Calculated band gap on the k-point mesh and maximum atomic spin moment for crystals of three elements

None of the numbers in this table were measured. They are the band gap on the k-point mesh and maximum atomic spin moment of 13 crystals of three elements, computed with r2SCAN in VASP. The crystal structures used here had been relaxed beforehand with a different method, PBE+U. A gap below 0.1 eV counts as zero. One column is different in kind: the mean atomic mass is simply worked out from the formula of each crystal.

| crystal | structure | gap on the k-point mesh (eV) | mean atomic mass (u) | max. spin moment of an atom (μB) |
|---|---|---|---|---|
| Ni7SbO12 | Cm | 0.00 | 36.23 | 1.1 |
| Co3TeF12 | I4/mmm | 0.00 | 33.27 | 3.2 |
| MnRu2O4 | I4_1/amd | 0.00 | 45.87 | 4.4 |
| MnPd2O4 | I4_1/amd | 0.00 | 47.40 | 4.3 |
| Cr7CdO12 | Im-3 | 0.00 | 33.42 | 3.0 |
| GeFe2O4 | I4_1/amd | 0.25 | 35.47 | 3.6 |
| FeCoF5 | P2_1/c | 0.87 | 29.97 | 4.2 |
| FeB4O7 | Cmcm | 0.87 | 17.59 | 3.6 |
| MgCoF5 | C2/c | 1.27 | 25.46 | 3.2 |
| CdCo2O4 | spinel | 1.44 | 42.04 | 0.0 |
| V2MnO6 | C2/c | 1.44 | 28.09 | 4.4 |
| RbMnO2 | P1 | 2.31 | 43.10 | 3.7 |
| V2P2O7 | P2_1/c | 2.66 | 25.07 | 2.7 |

The 4 crystals that contain manganese have a mean maximum atomic spin moment of 4.2 μB, while the rest average 2.7 μB. Among these crystals, no consistent link between the maximum atomic spin moment and the mean atomic mass stands out.